# Computed defect formation energy and maximum atomic spin moment for a set of hydrogen interstitials

The following table contains the calculated defect formation energy and maximum atomic spin moment for 10 hydrogen interstitials. All values were obtained with PBE in the unnamed code.

```
crystal     crystal structure                            defect  defect formation energy (eV)  max. spin moment of an atom (μB)
NaCo5O3F5                  Cm  H interstitial, cell of 29 atoms                          −0.1                             2.447
MnRu3O8                  C2/m  H interstitial, cell of 25 atoms                          −0.3                             2.275
Ta4Co2N                 Fd-3m  H interstitial, cell of 29 atoms                           0.1                             0.738
Ba2NaOsO6               Fm-3m  H interstitial, cell of 31 atoms                          −0.4                             0.557
AlN                  wurtzite  H interstitial, cell of 37 atoms                           2.9                             0.431
Cs4PtIrF12              P-3m1  H interstitial, cell of 37 atoms                           0.0                             0.374
Li2TaNbO6                  R3  H interstitial, cell of 41 atoms                           1.5                             0.269
La4Ti3O12                 R-3  H interstitial, cell of 39 atoms                           1.1                             0.175
C                     diamond  H interstitial, cell of 33 atoms                           5.0                             0.124
LaSc2GaO6                  R3  H interstitial, cell of 41 atoms                           2.5                             0.123
```

Crystals with a higher defect formation energy generally had a smaller maximum atomic spin moment, although the trend was not strict. An exception was the H interstitial in AlN, whose defect formation energy of 2.9 eV exceeded the 1.1 eV of the H interstitial in La4Ti3O12, while its maximum atomic spin moment of 0.431 μB was larger than the 0.175 μB of the H interstitial in La4Ti3O12.

Only neutral defects were considered, with energies referenced to exchange of atoms with the pure elements.